Calculated maximum zone-centre phonon frequency without LO shift, formation energy, density and minimum optical phonon frequency of crystals of space group P2/c

The table lists the maximum zone-centre phonon frequency without LO shift, formation energy, density and minimum optical phonon frequency of 8 crystals of space group P2/c. The values were calculated with PBE in VASP 6.6.1.

| crystal | max. phonon at Γ, no LO shift (cm⁻¹) | formation energy (eV/atom) | density (g/cm³) | min. optical phonon at Γ (cm⁻¹) |
|---|---|---|---|---|
| MgZnPbN2 | 497.97 | 0.09 | 7.396 | -106.88 |
| HfTiSi4 | 396.63 | -0.52 | 6.166 | 125.33 |
| CaMgZnN2 | 547.46 | -0.60 | 4.025 | 91.12 |
| KSbSe2 | 212.93 | -0.71 | 3.820 | 25.83 |
| NbBiO4 | 717.69 | -2.15 | 7.441 | 55.45 |
| TiWO4 | 722.84 | -2.41 | 7.509 | -89.08 |
| YTaO4 | 787.98 | -3.29 | 7.335 | 107.99 |
| LuTaO4 | 798.62 | -3.30 | 9.239 | 85.64 |

Most crystals with a higher formation energy show a lower maximum zone-centre phonon frequency without LO shift. MgZnPbN2 and KSbSe2 are an exception. MgZnPbN2 has the higher formation energy (0.09 eV/atom against -0.71 eV/atom). Yet its maximum zone-centre phonon frequency without LO shift is higher, at 497.97 cm⁻¹ against 212.93 cm⁻¹. Averaged over the 4 crystals that contain oxygen, the formation energy is -2.79 eV/atom. Averaged over the others, it is -0.43 eV/atom. The lowest formation energy is found for LuTaO4, with -3.30 eV/atom. The highest is found for MgZnPbN2, with 0.09 eV/atom.

The phonon frequencies are given in the table. Any negative entry is an imaginary frequency. Such a frequency indicates that the structure is not stable in this form.